# Formation energy and maximum atomic spin moment: results for crystals of space group I4mm

This table covers 8 crystals of space group I4mm. Listed are formation energy and maximum atomic spin moment, calculated at the PBE level with VASP 6.6.1.

```json
[
  {"crystal": "KNaCoF4", "formation energy (eV/atom)": -2.28, "max. spin moment of an atom (μB)": 2.6},
  {"crystal": "DyCo2GeSn", "formation energy (eV/atom)": -0.42, "max. spin moment of an atom (μB)": 4.6},
  {"crystal": "Fe2Co2Pt3", "formation energy (eV/atom)": -0.11, "max. spin moment of an atom (μB)": 2.8},
  {"crystal": "Fe2Co2Pd3", "formation energy (eV/atom)": -0.02, "max. spin moment of an atom (μB)": 2.9},
  {"crystal": "Fe2Co2Ni3", "formation energy (eV/atom)": -0.01, "max. spin moment of an atom (μB)": 2.6},
  {"crystal": "MnFeCo", "formation energy (eV/atom)": 0.05, "max. spin moment of an atom (μB)": 1.8},
  {"crystal": "HfInFe2Sb", "formation energy (eV/atom)": 0.18, "max. spin moment of an atom (μB)": 2.6},
  {"crystal": "TlCo9HgPb", "formation energy (eV/atom)": 0.47, "max. spin moment of an atom (μB)": 1.8}
]
```

Formation energy generally runs against maximum atomic spin moment: crystals whose maximum atomic spin moment is larger mostly have a lower formation energy. Fe2Co2Pd3 and KNaCoF4 run against this tendency. Fe2Co2Pd3 has the larger maximum atomic spin moment, 2.9 μB against 2.6 μB, yet its formation energy is higher: −0.02 eV/atom against −2.28 eV/atom. Down the group, maximum atomic spin moment does not change in one direction: Fe2Co2Ni3 2.6 μB, Fe2Co2Pd3 2.9 μB, Fe2Co2Pt3 2.8 μB.